### Crystals of space group R-3m that contain selenium and their lattice parameter c and density

Below you will find 6 crystals of space group R-3m that contain selenium. Their lattice parameter c and density were computed with HSE06 in VASP.

```json
[
  {"crystal": "ScCuSe2", "c (Å)": 22.254, "density (g/cm³)": 4.37},
  {"crystal": "Sn2SeS3", "c (Å)": 17.983, "density (g/cm³)": 4.68},
  {"crystal": "AlAgSe2", "c (Å)": 22.977, "density (g/cm³)": 5.23},
  {"crystal": "LiInSe2", "c (Å)": 19.435, "density (g/cm³)": 5.41},
  {"crystal": "ScAuSe2", "c (Å)": 23.010, "density (g/cm³)": 6.28},
  {"crystal": "AuIrSe2", "c (Å)": 21.791, "density (g/cm³)": 10.21}
]
```

Knowing the lattice parameter c of one of these crystals tells you little about its density. The largest lattice parameter c in the table belongs to ScAuSe2 (23.010 Å). The smallest lattice parameter c belongs to Sn2SeS3 (17.983 Å).